All 8 crystals that contain lithium in the table were run through GPAW with LDA to obtain their mean nearest-neighbour distance and minimum direct gap.

```
crystal               mean nearest-neighbour distance (Å)  minimum direct gap (eV)
LiTaO3 (P4/mbm)                                    2.0304                    2.666
LiZnSb (P6_3mc)                                    2.6677                    0.434
Li2ZnSnS4 (I-42m)                                  2.3289                    1.714
LiZnN (half-Heusler)                               2.0758                    0.930
LiBeAs (P4/nmm)                                    2.3983                    1.304
LiF (rock salt)                                    1.9728                    9.292
LiScBr4 (Cmmm)                                     2.5882                    1.923
Li4IN (R-3m)                                       2.1307                    2.075
```

As a rule, though with exceptions, the mean nearest-neighbour distance is smaller in crystals whose minimum direct gap is larger. Not every pair follows the tendency. The minimum direct gap of LiScBr4 is larger than that of LiZnN (1.923 eV versus 0.930 eV), while its mean nearest-neighbour distance of 2.5882 Å is larger than the 2.0758 Å of LiZnN.